Listed below are the lattice parameter c and volume per atom of 11 crystals of space group R-3c that contain oxygen. The numbers come from calculations with r2SCAN as the method and the unnamed code as the code.

```
crystal	c (Å)	volume per atom (Å³)
LaLuO3	14.37	14.74
LuYO3	14.23	13.93
LuInO3	14.81	13.83
Lu2O3	14.85	13.59
LaScO3	13.86	13.29
LaAlO3	13.11	10.90
ScTiO3	12.65	10.78
YAlO3	12.64	10.09
LuAlO3	12.52	9.87
LiOsO3	13.06	9.77
ScAlO3	12.45	9.42
```

In the volume per atom column, the top value is found for LaLuO3 and the bottom value for ScAlO3, 14.74 Å³ and 9.42 Å³ respectively. In most pairs of crystals, the one with the larger lattice parameter c also has the larger volume per atom. Compare Lu2O3 with LaLuO3: although Lu2O3 has the larger lattice parameter c, 14.85 Å as opposed to 14.37 Å, its volume per atom (13.59 Å³) is smaller than that of LaLuO3 (14.74 Å³). Another case of this kind involves LiOsO3 and YAlO3. Although LiOsO3 has the larger lattice parameter c of the two, 13.06 Å compared with 12.64 Å, its volume per atom of 9.77 Å³ is smaller than the value of 10.09 Å³ found for YAlO3. Averaged over the 4 crystals that contain aluminium, the volume per atom is 10.07 Å³, and over the remaining ones it is 12.85 Å³.